# The density, degree of spin polarisation near the Fermi level and volume per atom of crystals of space group P4/mmm from calculation

Gathered in the table are 11 crystals of space group P4/mmm, together with their density, degree of spin polarisation near the Fermi level and volume per atom as calculated with VASP using PBE. Because PBE tends to give slightly larger volumes than those measured, the densities derived from it are usually slightly too low.

| crystal | density (g/cm³) | degree of spin polarisation (%) | volume per atom (Å³) |
|---|---|---|---|
| Fe4CoNi2Pd | 8.60 | 77.4 | 12.22 |
| CoCuHg2 | 13.29 | 65.4 | 16.36 |
| Fe2Ni5Cu3 | 8.59 | 57.0 | 11.51 |
| BaTi3O6 | 5.15 | 54.3 | 12.16 |
| Fe3Ni2Pt | 10.80 | 52.3 | 12.30 |
| Ca2NbFeO6 | 4.45 | 45.6 | 12.11 |
| Ti2MnRu | 7.50 | 43.8 | 13.94 |
| Ba2VFeO6 | 6.18 | 40.4 | 12.83 |
| Ta2FeRu | 14.13 | 38.0 | 15.24 |
| Cr6PdRuN2 | 8.02 | 19.1 | 11.34 |
| CaRu2PbO6 | 7.32 | 4.7 | 12.37 |

Across the table, the degree of spin polarisation near the Fermi level and the density appear largely unrelated. Those 4 crystals in the table that contain ruthenium show a mean degree of spin polarisation near the Fermi level of 26.4 %, the rest one of 56.1 %. The degree of spin polarisation near the Fermi level spans the range from 4.7 % for CaRu2PbO6 to 77.4 % for Fe4CoNi2Pd.